The table below lists the defect formation energy, outward shift of the neighbours and maximum shift of a host atom of 11 lithium vacancies, calculated with r2SCAN in VASP.

```
crystal  crystal structure                                      defect  defect formation energy (eV)  mean outward shift of neighbours (Å)  max. shift of a host atom (Å)
Li2Ga                 Cmcm  Li vacancy (8-fold site), cell of 35 atoms                           0.2                                -0.274                          0.681
LiGa2Pd            Heusler                Li vacancy, cell of 31 atoms                           0.6                                -0.117                          0.117
LiAlAg2            Heusler                Li vacancy, cell of 31 atoms                           1.4                                -0.073                          0.073
LiCu3               I4/mmm                Li vacancy, cell of 31 atoms                           1.3                                -0.045                          0.046
LiHg3             P6_3/mmc                Li vacancy, cell of 23 atoms                           0.2                                -0.029                          0.060
Li3Sb           Cu3Au type  Li vacancy (site 2 of 2), cell of 31 atoms                           1.0                                -0.025                          0.199
LiC6                P6/mmm                Li vacancy, cell of 41 atoms                           0.3                                -0.024                          0.026
Li6VCl8              Fm-3m                Li vacancy, cell of 29 atoms                           2.7                                 0.064                          0.115
Li3TaO4              I-43m                Li vacancy, cell of 31 atoms                           5.5                                 0.073                          0.132
LiNbO3                 R3c                Li vacancy, cell of 39 atoms                           5.7                                 0.111                          0.142
LiHO                     –         Li vacancy, sheet, cell of 23 atoms                           5.5                                 0.184                          0.186
```

By and large, defect formation energy increases along with outward shift of the neighbours across these crystals. Compare the Li vacancy in LiC6 with the Li vacancy in LiAlAg2. The outward shift of the neighbours of the Li vacancy in LiC6 is larger (-0.024 Å against -0.073 Å), yet its defect formation energy (0.3 eV) is lower than that of the Li vacancy in LiAlAg2 (1.4 eV).

The Li vacancy in LiHg3 and the Li vacancy in LiGa2Pd form a further exception. The Li vacancy in LiHg3 has the larger outward shift of the neighbours (-0.029 Å against -0.117 Å), yet its defect formation energy (0.2 eV) is lower than that of the Li vacancy in LiGa2Pd (0.6 eV). Of all entries, the Li vacancy in LiHO has the largest outward shift of the neighbours at 0.184 Å, while the Li vacancy in Li2Ga has the smallest at -0.274 Å.